The table listed the electronic permittivity, bulk modulus and formation energy of 6 crystals of space group P3m1, calculated with PBEsol in ABINIT 10.8.3.

```
crystal	electronic relative permittivity	bulk modulus (GPa)	formation energy (eV/atom)
ScInN2	6.92	126.97	-0.919
MgZnSe2	6.01	54.65	-0.922
ScAlGaN3	7.98	229.34	-1.182
YScInN3	9.39	184.32	-1.248
YAlN2	6.22	138.12	-1.348
YScN2	7.16	140.88	-1.796
```

Crystals with a higher bulk modulus tended to have a higher electronic permittivity as well. An exception was ScAlGaN3: its bulk modulus of 229.34 GPa was higher than the 184.32 GPa of YScInN3, yet its electronic permittivity, 7.98, was lower than that of YScInN3, 9.39. No crystal in the table exceeded ScAlGaN3 in bulk modulus, which came to 229.34 GPa, and none fell below MgZnSe2, at 54.65 GPa.